Calculated Debye temperature and lattice thermal conductivity at 300 K of crystals that contain sulfur

This table contains calculated Debye temperature and lattice thermal conductivity at 300 K for 14 crystals that contain sulfur. Method: PET-OMat-S+D3(BJ). Program: UPET.

| crystal | structure | elastic Debye temperature (K) | lattice thermal conductivity at 300 K (W/(m K)) |
|---|---|---|---|
| ZnAgPS4 | I-4 | 234.86 | 2 |
| Zn3HgSeS3 | R3m | 258.61 | 3 |
| LiGeBS4 | I-4 | 360.04 | 8 |
| Zn3BeSeS3 | R3m | 372.50 | 17 |
| Zn3CdSeS3 | R3m | 286.86 | 11 |
| Zn3TeS2 | P3m1 | 281.16 | 8 |
| Zn2HgS3 | R3m | 261.28 | 2 |
| Zn2BeSe2S | Imm2 | 338.66 | 14 |
| CuInS2 | P-4m2 | 271.87 | 10 |
| CdS | wurtzite | 209.08 | 13 |
| BaS | rock salt | 249.75 | 7 |
| Zn2HgSe2S | Imm2 | 222.15 | 2 |
| Zn2BeS3 | P3m1 | 412.85 | 22 |
| Zn2BeS3 | R3m | 414.51 | 22 |

Where the Debye temperature is higher, the lattice thermal conductivity at 300 K is mostly higher as well. An exception is Zn2HgS3: its Debye temperature is higher than that of CdS (261.28 K against 209.08 K), but its lattice thermal conductivity at 300 K is lower (2 W/(m K) against 13 W/(m K)).